Table of density of states near the Fermi level and work function for films that contain molybdenum

Values of density of states near the Fermi level and work function are given for 7 films that contain molybdenum. All were calculated with HSE06 in the unnamed code. The calculations used structures previously relaxed with r2SCAN.

```
crystal,crystal structure,film,DOS within 0.2 eV of the Fermi level (states/eV per atom),work function (eV)
TaMoN(110),P4/nmm,4.3 Å,0.3,3.79
V6Mo(11-20),R-3,11.1 Å,1.0,4.14
TaMoO4(100),Cmmm,13.9 Å,0.3,4.15
TaNb4Mo5(110),P4/mmm,4.5 Å,0.9,4.44
Mo2C(10-10),P-31m,18.0 Å,0.6,4.48
MoAs2(010),C2/m,9.8 Å,0.4,4.64
Ni4Mo(101),I4/m,11.9 Å,0.5,4.66
```

Between density of states near the Fermi level and work function there is no evident correlation here. Across the table, the work function ranges from 3.79 eV for TaMoN(110) to 4.66 eV for Ni4Mo(101). Among the 3 crystals that contain tantalum, the work function averages 4.13 eV. The other crystals average 4.48 eV.